Degree of spin polarisation near the Fermi level and density of states near the Fermi level in a set of crystals that contain lanthanum

The table below gives the degree of spin polarisation near the Fermi level and density of states near the Fermi level of 9 crystals that contain lanthanum, calculated with RPBE in SIESTA 5.4.2. The crystal structures were relaxed beforehand with PBEsol, a different method from the one used for the values here. Mean atomic masses are included for reference. They are fixed by the composition and do not come from the calculations.

| crystal | structure | degree of spin polarisation (%) | mean atomic mass (u) | DOS within 0.2 eV of the Fermi level (states/eV per atom) |
|---|---|---|---|---|
| La2TiCoO6 | P4/mmm | 27 | 48.06 | 0.13 |
| LaFe2BiO6 | R32 | 53 | 55.56 | 0.51 |
| LaCoCuGe2 | I-4m2 | 42 | 81.33 | 0.73 |
| LaScFe4 | F-43m | 43 | 67.87 | 0.96 |
| LaCoAgGe2 | I-4m2 | 45 | 90.19 | 0.68 |
| LaCoNiGe2 | I-4m2 | 7 | 80.36 | 0.64 |
| LaFeO3 | R-3c | 60 | 48.55 | 0.48 |
| La2TiNiO6 | P4/mmm | 8 | 48.04 | 0.17 |
| LaCoAuGe2 | I-4m2 | 34 | 108.01 | 0.51 |

No clear relationship between the density of states near the Fermi level and the degree of spin polarisation near the Fermi level emerges from this table. In terms of degree of spin polarisation near the Fermi level, LaFeO3 (60 %) and LaCoNiGe2 (7 %) mark the two ends of the range. Among the crystals that contain iron, 3 in all, the mean degree of spin polarisation near the Fermi level comes to 52 %, whereas the other entries give a mean of 27 %.